For 14 crystals that contain antimony, the mean nearest-neighbour distance, longitudinal speed of sound and Young's modulus were calculated with PBE in the unnamed plane-wave code, and the results are collected in the following table.

| crystal | structure | mean nearest-neighbour distance (Å) | longitudinal speed of sound (km/s) | Young's modulus (GPa) |
|---|---|---|---|---|
| NaSbO3 | R-3 | 2.081 | 5.0 | 88.9 |
| Ga7Sb3As2P2 | P1 | 2.476 | 4.6 | 91.2 |
| Ga2SbP | Pmc2_1 | 2.466 | 4.7 | 90.5 |
| Ga4SbAsP2 | Amm2 | 2.449 | 4.9 | 98.4 |
| GaAlSb2 | Pmn2_1 | 2.690 | 4.3 | 72.7 |
| GaIn2SbAs2 | P3m1 | 2.647 | 3.9 | 63.3 |
| Y4NiPt3Sb4 | P-43m | 2.810 | 4.3 | 125.8 |
| Y4BiSb3 | Pm-3m | 3.118 | 4.1 | 87.5 |
| Al5GaSb6 | P31m | 2.690 | 4.5 | 71.5 |
| Ga6SbAs2P3 | C2 | 2.440 | 5.1 | 105.0 |
| YPtSb | half-Heusler | 2.866 | 4.1 | 121.2 |
| B4SbAs2P | Pmm2 | 2.045 | 7.5 | 271.0 |
| InSb | wurtzite | 2.871 | 3.4 | 47.9 |
| Al6Sb3As2P | Cm | 2.500 | 5.3 | 85.3 |

The values of the mean nearest-neighbour distance extend from 2.045 Å, obtained for B4SbAs2P, up to 3.118 Å, obtained for Y4BiSb3. The mean nearest-neighbour distance and the longitudinal speed of sound are broadly related in the opposite sense, a larger mean nearest-neighbour distance usually going with a lower longitudinal speed of sound.

An exception is provided by Y4NiPt3Sb4 and GaIn2SbAs2. The mean nearest-neighbour distance is larger for Y4NiPt3Sb4, at 2.810 Å compared with 2.647 Å, yet the longitudinal speed of sound of Y4NiPt3Sb4 is higher, at 4.3 km/s compared with 3.9 km/s. The comparison of NaSbO3 with B4SbAs2P is instructive. With a mean nearest-neighbour distance of 2.081 Å and 2.045 Å, respectively, the two are almost alike in this respect, but their longitudinal speeds of sound of 5.0 km/s and 7.5 km/s are clearly distinct.